# Tellurium-doped crystals: substitution energy and distance to the site's neighbours

The substitution energy and distance to the site's neighbours in this table came from MACE-MPA-0 calculations run in MACE 0.3.16, one for each of the 10 tellurium-doped crystals.

```
crystal	crystal structure	defect	substitution energy (eV)	mean distance to neighbours (Å)
Al2AsP	P3m1	Te-doped, cell of 36 atoms	0.150	2.691
SiP	–	Te-doped, sheet, cell of 36 atoms	0.579	2.627
Ca3Hg3As2P	P3	Te-doped, cell of 27 atoms	-0.456	3.325
AlGa2As3	P3m1	Te-doped, cell of 24 atoms	0.324	2.695
GaP	wurtzite	Te-doped, cell of 36 atoms	0.360	2.678
MoP	WC type	Te-doped, cell of 36 atoms	2.658	2.561
Ga2InSb2As	P3m1	Te-doped, cell of 24 atoms	-0.415	2.859
Al4SbAsP2	R3m	Te-doped, cell of 32 atoms	-0.434	2.701
Hf3N4	I-43d	Te-doped, cell of 56 atoms	8.137	2.333
Cs2HfCl6	Fm-3m	Te-doped, cell of 36 atoms	2.869	2.767
```

- Crystals whose distance to the site's neighbours was larger usually had a substitution energy that was lower, with some exceptions.
- Te-doped Cs2HfCl6 and Te-doped Al2AsP were among the cases that broke the trend. With 2.767 Å, Te-doped Cs2HfCl6 had a distance to the site's neighbours that was larger than the 2.691 Å of Te-doped Al2AsP, and still its substitution energy of 2.869 eV was higher than the 0.150 eV of Te-doped Al2AsP.
- Looking down the substitution energy column, Te-doped Hf3N4 came out on top with 8.137 eV, while Te-doped Ca3Hg3As2P was at the other end with −0.456 eV.

The defect energies were for neutral defects, with atoms exchanged with the pure elements.